**Vanadium-doped crystals: change in volume per atom and distance to the site's neighbours**

For 12 vanadium-doped crystals, unnamed-code calculations at the rVV10 level give the change in volume per atom and distance to the site's neighbours shown below.

```
crystal     crystal structure                     defect  change in volume (%)  mean distance to neighbours (Å)
TaWO4                   P-6m2  V-doped, cell of 24 atoms                -1.798                            2.026
MoS2                      R3m  V-doped, cell of 36 atoms                -0.954                            2.381
NbS2                 P6_3/mmc  V-doped, cell of 24 atoms                -0.747                            2.442
MoSe2                P6_3/mmc  V-doped, cell of 24 atoms                -0.586                            2.521
W3MoSe8                  Imm2  V-doped, cell of 24 atoms                -0.468                            2.526
TaMo4Se10                  P1  V-doped, cell of 30 atoms                -0.187                            2.532
W2TeSe3                  Imm2  V-doped, cell of 24 atoms                -0.458                            2.538
NbWSe4                  P-6m2  V-doped, cell of 24 atoms                 0.042                            2.546
WMo2Te4Se2              P-6m2  V-doped, cell of 36 atoms                -0.227                            2.566
W4Te3Se5                   Pm  V-doped, cell of 24 atoms                -0.451                            2.593
WMoTe3S                  P3m1  V-doped, cell of 24 atoms                -0.202                            2.702
MoTe2                P6_3/mmc  V-doped, cell of 24 atoms                -0.532                            2.724
```

The change in volume per atom is largest for V-doped NbWSe4, at 0.042 %, and smallest for V-doped TaWO4, at -1.798 %. Crystals with a larger distance to the site's neighbours mostly have a larger change in volume per atom as well. Compare V-doped MoTe2 with V-doped TaMo4Se10. With 2.724 Å, V-doped MoTe2 has the larger distance to the site's neighbours (against 2.532 Å), yet its change in volume per atom of -0.532 % is smaller than the -0.187 % of V-doped TaMo4Se10. The 7 entries that contain selenium average -0.334 % in change in volume per atom, against -0.847 % for all other entries.